### Calculated bulk modulus, Poisson's ratio and volume per atom of crystals that contain indium

The bulk modulus, Poisson's ratio and volume per atom of 8 crystals that contain indium in this table come from MACE-MPA-0 calculations in MACE 0.3.16.

| crystal | structure | bulk modulus (GPa) | Poisson's ratio | volume per atom (Å³) |
|---|---|---|---|---|
| Sc3InN4 | Pm-3m | 190 | 0.20 | 11.8 |
| InFeCo2 | P4/mmm | 146 | 0.29 | 13.5 |
| GaIn2N3 | P3m1 | 122 | 0.29 | 14.7 |
| Nb6InCd | Pm-3 | 117 | 0.30 | 18.8 |
| Li2TmIn | Heusler | 51 | 0.25 | 19.7 |
| AlInAs2 | Amm2 | 72 | 0.30 | 21.1 |
| Al3In3As4P2 | C222 | 69 | 0.32 | 25.3 |
| AlIn2As2P | P3m1 | 62 | 0.32 | 26.4 |

The volume per atom and the Poisson's ratio tend to rise together: a larger volume per atom mostly comes with a higher Poisson's ratio. The trend fails for Li2TmIn against InFeCo2. Volume per atom: 19.7 Å³ and 13.5 Å³. Poisson's ratio: 0.25 and 0.29. So Li2TmIn has the larger volume per atom, yet its Poisson's ratio is lower. The 3 crystals that contain aluminium have a mean Poisson's ratio of 0.31, the others one of 0.27.